Maximum atomic spin moment and band gap for a set of crystals of three elements

This table holds calculated values of the maximum atomic spin moment and band gap for 7 crystals of three elements, obtained with r2SCAN+rVV10 in the unnamed plane-wave code. We use crystal structures that were relaxed beforehand with HSE06. The column for mean atomic mass comes from the formula alone and not from the calculations.

```json
[
  {"crystal": "CoAs2O6 (P-31m)", "max. spin moment of an atom (μB)": 2.708, "band gap (eV)": 1.8, "mean atomic mass (u)": 34},
  {"crystal": "BiFeO3 (R3c)", "max. spin moment of an atom (μB)": 3.881, "band gap (eV)": 1.9, "mean atomic mass (u)": 63},
  {"crystal": "La2NiO4 (I4/mmm)", "max. spin moment of an atom (μB)": 1.538, "band gap (eV)": 1.2, "mean atomic mass (u)": 57},
  {"crystal": "NiMoO4 (Cmcm)", "max. spin moment of an atom (μB)": 1.691, "band gap (eV)": 2.4, "mean atomic mass (u)": 36},
  {"crystal": "Lu2NiO4 (I4/mmm)", "max. spin moment of an atom (μB)": 1.514, "band gap (eV)": 1.4, "mean atomic mass (u)": 68},
  {"crystal": "NiWO4 (P2/c)", "max. spin moment of an atom (μB)": 1.689, "band gap (eV)": 1.8, "mean atomic mass (u)": 51},
  {"crystal": "Y2NiO4 (I4/mmm)", "max. spin moment of an atom (μB)": 1.516, "band gap (eV)": 1.1, "mean atomic mass (u)": 43}
]
```

- Where the maximum atomic spin moment is larger, the band gap is mostly larger too.
- Compared with NiMoO4, CoAs2O6 has a larger maximum atomic spin moment, 2.708 μB against 1.691 μB, but a band gap that is smaller, 1.8 eV against 2.4 eV.
- A close match in maximum atomic spin moment, 1.691 μB for NiMoO4 and 1.689 μB for NiWO4, comes here with a clear gap in band gap, 2.4 eV against 1.8 eV.